Values of maximum shift of a host atom and defect formation energy across point defects in crystals that contain rubidium

Calculations with PET-MAD-S 1.6 in UPET 0.3.1 give the maximum shift of a host atom and defect formation energy of 9 point defects in crystals that contain rubidium, collected in the table.

| crystal | crystal structure | defect | max. shift of a host atom (Å) | defect formation energy (eV) |
|---|---|---|---|---|
| RbWN2F | P4/mmm | Rb vacancy, cell of 29 atoms | 0.06 | 3.102 |
| RbBiTe2 | P6_3/mmc | Bi vacancy, cell of 31 atoms | 0.12 | 3.325 |
| Rb2WCl6 | Fm-3m | Rb vacancy, cell of 35 atoms | 0.09 | 3.087 |
| RbZn4As3 | P4/mmm | As-on-Zn antisite, cell of 32 atoms | 0.12 | 1.972 |
| Rb2AgPdF6 | I4/mmm | Rb vacancy, cell of 29 atoms | 0.11 | 4.100 |
| RbAgF3 | cubic perovskite | Rb vacancy, cell of 34 atoms | 0.13 | 5.107 |
| Rb2Li2SeS | P2_1/m | S vacancy, cell of 23 atoms | 0.26 | 5.524 |
| RbTlTe | Pnma | Tl-on-Rb antisite, cell of 24 atoms | 0.11 | 1.527 |
| RbW2O6 | Fm-3m | W interstitial, cell of 37 atoms | 0.13 | 7.127 |

Crystals with a higher defect formation energy tend to have a larger maximum shift of a host atom as well. The Rb vacancy in RbWN2F departs from this trend: its defect formation energy of 3.102 eV exceeds the 1.527 eV of the Tl-on-Rb antisite in RbTlTe, yet its maximum shift of a host atom of 0.06 Å is smaller than the 0.11 Å of the Tl-on-Rb antisite in RbTlTe. At the extremes of maximum shift of a host atom lie the S vacancy in Rb2Li2SeS, with 0.26 Å, and the Rb vacancy in RbWN2F, with 0.06 Å. A mean maximum shift of a host atom of 0.09 Å is found for the 3 crystals that contain tungsten, against 0.14 Å for all others. All defects are neutral, and their energies refer to atoms exchanged with the pure elements.